Exercise: Fermi velocity and volume per atom across crystals that contain tantalum

Consider 10 crystals that contain tantalum. For each of them, Fermi velocity and volume per atom were calculated with SCAN, using VASP 6.6.1, and the results are collected in the table.

```
crystal  structure  mean Fermi velocity (×10⁵ m/s)  volume per atom (Å³)
TaNbCN      P4/mmm                             8.5                10.956
TaAl2Cu     P4/mmm                             6.7                14.433
TaPt        P4/nmm                             5.6                16.290
TaCuIr2     P4/mmm                             5.3                13.934
TaPd        P4/nmm                             5.0                16.132
TaMoN2       P-6m2                             4.8                10.392
TaGa2       P6/mmm                             4.7                15.619
TiTa        P4/mmm                             3.8                17.394
TaAl3       I4/mmm                             3.4                15.472
TiTaN2        Imm2                             2.5                10.201
```

Within this table, volume per atom and Fermi velocity show no clear relation. The Fermi velocity ranges from 2.5 ×10⁵ m/s for TiTaN2 up to 8.5 ×10⁵ m/s for TaNbCN.